Band gaps of crystals of space group P2_1/c that contain oxygen from calculation

For 8 crystals of space group P2_1/c that contain oxygen, we calculated the band gaps with WC, using Quantum ESPRESSO. The results are given below. The geometries entering these calculations had been relaxed with PBEsol. Unlike the other columns, the mean atomic mass is derived from the formula rather than calculated.

```
crystal	band gap (eV)	mean atomic mass (u)
WO3	1.38	58
TiO2	2.23	27
ZrO2	3.58	41
KAgO2	0.58	45
HfO2	4.00	70
Sc2ZnSiO6	4.30	28
HfSnO4	2.51	60
ZrHfO4	3.70	56
```

No systematic trend connects the band gap with the mean atomic mass in the table. Values of the band gap lie between 0.58 eV, for KAgO2, and 4.30 eV, for Sc2ZnSiO6.